Gap between filled and empty levels and maximum atomic spin moment of selected point defects in crystals that contain oxygen

The table lists the gap between filled and empty levels and maximum atomic spin moment of 8 point defects in crystals that contain oxygen, calculated at the SCAN level with VASP. The crystal structures were relaxed beforehand with HSE06.

```json
[
  {"crystal": "In2O3", "crystal structure": "R-3c", "defect": "Au-doped, cell of 30 atoms", "gap between filled and empty levels (eV)": 0.5, "max. spin moment of an atom (μB)": 0.91},
  {"crystal": "ZnSiO3", "crystal structure": "R3m", "defect": "16.7% N", "gap between filled and empty levels (eV)": 0.6, "max. spin moment of an atom (μB)": 0.57},
  {"crystal": "CaSiO3", "crystal structure": "cubic perovskite", "defect": "H-doped, cell of 40 atoms", "gap between filled and empty levels (eV)": 0.7, "max. spin moment of an atom (μB)": 0.19},
  {"crystal": "LuVO4", "crystal structure": "I4_1/amd", "defect": "12.5% P", "gap between filled and empty levels (eV)": 0.8, "max. spin moment of an atom (μB)": 0.35},
  {"crystal": "GeO2", "crystal structure": "P3_121", "defect": "V-doped, cell of 27 atoms", "gap between filled and empty levels (eV)": 0.8, "max. spin moment of an atom (μB)": 0.92},
  {"crystal": "Li2O", "crystal structure": "Pnma", "defect": "As-doped, cell of 48 atoms", "gap between filled and empty levels (eV)": 0.8, "max. spin moment of an atom (μB)": 0.34},
  {"crystal": "PdN2O6", "crystal structure": "–", "defect": "N vacancy, sheet, cell of 35 atoms", "gap between filled and empty levels (eV)": 1.5, "max. spin moment of an atom (μB)": 0.36},
  {"crystal": "HfO2", "crystal structure": "P4_2/nmc", "defect": "Cr-doped, cell of 24 atoms", "gap between filled and empty levels (eV)": 2.7, "max. spin moment of an atom (μB)": 1.89}
]
```

The present results reveal no clear association between maximum atomic spin moment and gap between filled and empty levels. The largest maximum atomic spin moment in the table, 1.89 μB, belongs to Cr-doped HfO2, and the smallest, 0.19 μB, to H-doped CaSiO3.